Crystals of two elements: mean nearest-neighbour distance, density of states near the Fermi level and density

The data set covers 8 crystals of two elements. Their mean nearest-neighbour distance, density of states near the Fermi level and density are computed values, from r2SCAN-L calculations run in VASP. Mean atomic mass depends only on the formula, so it is listed as given rather than computed.

| crystal | mean nearest-neighbour distance (Å) | mean atomic mass (u) | DOS within 0.2 eV of the Fermi level (states/eV per atom) | density (g/cm³) |
|---|---|---|---|---|
| AuPb (NiAs type) | 2.94 | 202.08 | 0.4 | 12.8 |
| NbRh3 (Cu3Au type) | 2.75 | 100.41 | 0.6 | 11.3 |
| In3Cu2 (P-3m1) | 2.75 | 94.31 | 0.4 | 7.9 |
| CuPt3 (Cmmm) | 2.74 | 162.20 | 0.9 | 18.1 |
| TiRh (P4/mmm) | 2.70 | 75.39 | 1.3 | 8.4 |
| GaSe (zinc blende) | 2.65 | 74.35 | 0.8 | 4.3 |
| MoGe (P2_13) | 2.50 | 84.29 | 0.8 | 9.0 |
| CoSi (Pnma) | 2.27 | 43.51 | 0.5 | 6.3 |

AuPb has the largest mean nearest-neighbour distance of all entries, at 2.94 Å. At the other end is CoSi, with 2.27 Å. As a rule, though not without exception, a larger mean nearest-neighbour distance is accompanied by a higher mean atomic mass in this set. In3Cu2 and CuPt3 go against this tendency. The mean nearest-neighbour distance of In3Cu2 is larger (2.75 Å compared with 2.74 Å), but its mean atomic mass, at 94.31 u, is lower than the 162.20 u of CuPt3. For In3Cu2 and CuPt3, the mean nearest-neighbour distance is much the same, 2.75 Å as against 2.74 Å. The mean atomic mass is not: 94.31 u for In3Cu2 and 162.20 u for CuPt3.